**Results for crystals that contain nitrogen: minimum direct gaps**

Computed values of the minimum direct gaps are given for 13 crystals that contain nitrogen. We used SCAN within VASP 6.6.1. Before computing these properties, we relaxed each structure with r2SCAN. Unlike the other columns, the mean atomic mass comes from the formula.

```
crystal     structure  mean atomic mass (u)  minimum direct gap (eV)
MgAl2N2F2       F-43m                 20.61                    1.514
Al6AsN5            Cm                 25.57                    1.651
Si5SnN8            Pm                 26.51                    3.637
CaCd2C3N6        C2/m                 32.08                    3.117
CaMgMo2N6          Cm                 34.03                    0.467
Sc4InN5          R-3m                 36.47                    1.794
Sc2AlIn2N5       C2/m                 41.66                    2.033
AlGa2AsN2      C222_1                 44.89                    1.242
YAlIn2N4         C2/m                 50.19                    1.759
ZrRuN2           R-3m                 55.08                    1.101
TaNO             C2/m                 70.32                    2.788
LaHfNO2          Imma                 72.68                    2.615
TaAgN2           R-3m                 79.21                    1.411
```

Knowing the minimum direct gap of a crystal here does not indicate its mean atomic mass in any clear way. Si5SnN8 has the largest minimum direct gap in the table, at 3.637 eV. CaMgMo2N6 has the smallest, at 0.467 eV. Whether every crystal here can be made is not settled by such calculations. Some of them are known only on paper.